Films with (11-20) faces and their electron affinity and minimum direct gap

We look at the electron affinity and minimum direct gap of 10 films with (11-20) faces. The numbers are calculated, not measured. The method is PBE, and the program is CP2K. The crystal structures were relaxed beforehand with PBEsol.

| crystal | crystal structure | film | electron affinity (eV) | minimum direct gap (eV) |
|---|---|---|---|---|
| BN(11-20) | wurtzite | 8.9 Å | 2.8 | 4.282 |
| Al2AsP(11-20) | R3m | 11.8 Å | 4.5 | 1.508 |
| Ga4InSb5(11-20) | R3m | 8.8 Å | 3.9 | 0.960 |
| Ga2SbAs(11-20) | R3m | 10.4 Å | 4.0 | 0.661 |
| SnC(11-20) | wurtzite | 7.1 Å, H-capped | 1.7 | 3.365 |
| Al2GaInP4(11-20) | R3m | 5.9 Å | 5.1 | 0.554 |
| Zn4CdSe5(11-20) | R3m | 4.0 Å | 3.3 | 2.441 |
| CaHfO2F2(11-20) | R3m | 5.5 Å | 2.5 | 4.590 |
| GaInSbP(11-20) | R3m | 6.4 Å | 4.5 | 0.569 |
| Li2BrCl(11-20) | P3m1 | 16.0 Å | 2.1 | 5.213 |

Look at the electron affinity and the minimum direct gap side by side. Where the electron affinity is larger, the minimum direct gap is mostly smaller. Compare CaHfO2F2(11-20) with SnC(11-20). The electron affinity of CaHfO2F2(11-20) is larger, 2.5 eV against 1.7 eV. But the minimum direct gap of CaHfO2F2(11-20) is larger, 4.590 eV against 3.365 eV. The 4 crystals that contain gallium have a mean minimum direct gap of 0.686 eV. The others have a mean of 3.567 eV.